This data set lists the formation energy and volume per atom of 17 crystals that contain phosphorus, all calculated with PET-MAD-S 1.6 in UPET 0.3.1.

```
crystal             formation energy (eV/atom)  volume per atom (Å³)
AgP2 (P2_1/c)                          −0.0389                  19.0
V2SiP2S2 (P-6m2)                       −0.4037                  16.4
AlGa3InP5 (R3m)                        −0.5124                  21.4
Al2Ga3Sb3P2 (Imm2)                     −0.3204                  25.3
Li8PH2N (I-4)                          −0.4863                  12.1
Ga3InP4 (Pm-3m)                        −0.0032                  17.8
CdP2 (I4_122)                          −0.1672                  22.6
TaNbP2 (Pmm2)                          −1.0633                  15.9
Cs2Rb2PI (R-3m)                        −0.8183                  54.3
In5SbAs2P2 (Imm2)                      −0.3273                  28.5
ZrCu2P2 (P-3m1)                        −0.7646                  15.4
In4Sb2AsP (Pm)                         −0.2814                  30.7
SnPbP2 (P-6m2)                          0.1859                  27.5
SrCdPF (P4/nmm)                        −2.0415                  20.2
LaAlAsP (Pmm2)                         −0.8311                  28.7
AlGa3Bi3P (Pmm2)                       −0.0880                  28.8
InSbAsP (Pmm2)                         −0.0410                  24.1
```

There is no clear connection between the formation energy and the volume per atom among these crystals. Cs2Rb2PI and LaAlAsP have nearly the same formation energy (−0.8183 eV/atom and −0.8311 eV/atom), but clearly different values of the volume per atom: 54.3 Å³ and 28.7 Å³. The volume per atom ranges from 12.1 Å³ for Li8PH2N to 54.3 Å³ for Cs2Rb2PI.